## Computed densities of states near the Fermi level of crystals of space group P3m1

The following densities of states near the Fermi level of 10 crystals of space group P3m1 were calculated with GPAW at the LDA level. The crystal structures were relaxed beforehand with PBEsol. The formula alone fixes the mean atomic mass, so this column is not a computed result.

\begin{tabular}{lrr}
\hline
crystal & DOS within 0.2 eV of the Fermi level (states/eV per atom) & mean atomic mass (u) \\
\hline
Zr2TaC2N & 0.30 & 66.90 \\
GaInAsN & 0.11 & 68.37 \\
TaSiC2 & 0.29 & 58.26 \\
TaNbN2 & 0.25 & 75.47 \\
NbSiC2 & 0.39 & 36.25 \\
VSiC2 & 0.43 & 25.76 \\
GaCuS2 & 0.11 & 49.35 \\
NiAuPdGe & 0.62 & 108.68 \\
NiPtRu2 & 1.28 & 113.98 \\
InAuTe2 & 0.25 & 141.75 \\
\hline
\end{tabular}

Knowing the mean atomic mass of a crystal here says little about its density of states near the Fermi level. The density of states near the Fermi level decreases steadily through VSiC2 0.43 states/eV per atom, NbSiC2 0.39 states/eV per atom, TaSiC2 0.29 states/eV per atom, where a single element descends its group.